Lattice parameter a, density of states near the Fermi level and lattice parameter b across crystals of space group Fmmm

Using VASP with r2SCAN+rVV10, we computed the lattice parameter a, density of states near the Fermi level and lattice parameter b of 10 crystals of space group Fmmm. The table summarizes the results.

| crystal | a (Å) | DOS within 0.2 eV of the Fermi level (states/eV per atom) | b (Å) |
|---|---|---|---|
| AuN2 | 3.0224 | 0.608 | 6.6093 |
| AuO2 | 3.0299 | 0.755 | 6.5179 |
| WMo6 | 3.1476 | 0.518 | 4.4511 |
| Nb2Ag | 3.4683 | 0.663 | 4.3537 |
| Ta6W | 3.2668 | 1.119 | 4.6655 |
| AgRe2 | 2.8835 | 0.587 | 4.5279 |
| W6Mo | 3.1508 | 0.412 | 4.4520 |
| ReW2 | 3.1273 | 0.680 | 4.4395 |
| Ta2Ag | 3.5261 | 0.628 | 4.3465 |
| AgW2 | 3.1754 | 0.648 | 4.3589 |

No clear link between lattice parameter a and density of states near the Fermi level appears in these data.